**Computed band gap and volume per atom for crystals that contain magnesium**

For 7 crystals that contain magnesium, the table lists the band gap and volume per atom as computed with PBE+D3(BJ). I ran all calculations in SIESTA.

| crystal | structure | band gap (eV) | volume per atom (Å³) |
|---|---|---|---|
| Mg2ZnHgTe3Se | Pm | 0.6 | 30.291 |
| MgGeN2 | Pna2_1 | 2.6 | 12.033 |
| MgZnO2 | R3m | 1.6 | 12.096 |
| Mg7ZnO8 | P2/m | 3.8 | 9.521 |
| CaMgAsI | Pmm2 | 1.2 | 35.947 |
| Mg6Te4SeS | C222 | 2.3 | 30.219 |
| Mg3Zn2O5 | Immm | 2.8 | 9.592 |

I find the largest band gap for Mg7ZnO8 and the smallest for Mg2ZnHgTe3Se, at 3.8 eV and 0.6 eV respectively. A larger volume per atom mostly goes along with a smaller band gap in this set. An exception is found for CaMgAsI and Mg2ZnHgTe3Se: the volume per atom of CaMgAsI is larger (35.947 Å³ against 30.291 Å³), yet its band gap is larger (1.2 eV against 0.6 eV).